Crystals that contain lithium: refractive index at 193 nm, median optical transition energy and refractive index at 589 nm

The table lists refractive index at 193 nm, median optical transition energy and refractive index at 589 nm for 6 crystals that contain lithium, calculated with r2SCAN (shifted to the DD-RSH-CAM gap) in VASP. Mean atomic mass comes from the formula, not from the calculations.

```
crystal    structure  refractive index at 193 nm  mean atomic mass (u)  median optical transition energy (eV)  refractive index at 589 nm
Li2TaBiO6         R3                       1.919                  50.0                                  8.535                       2.179
Li3BiO4        I-43m                       1.854                  36.7                                 10.520                       1.931
Li3NbO4        I-43m                       2.240                  22.2                                 11.938                       1.879
Li3TaO4        I-43m                       2.082                  33.2                                 12.776                       1.825
Li8GeSnO8       Amm2                       1.777                  20.8                                 13.988                       1.597
LiO         P4_2/mnm                       1.502                  11.5                                 15.307                       1.438
```

The refractive index at 589 nm is highest for Li2TaBiO6 at 2.179 and lowest for LiO at 1.438. Every step up in median optical transition energy is a step down in refractive index at 589 nm across the whole table.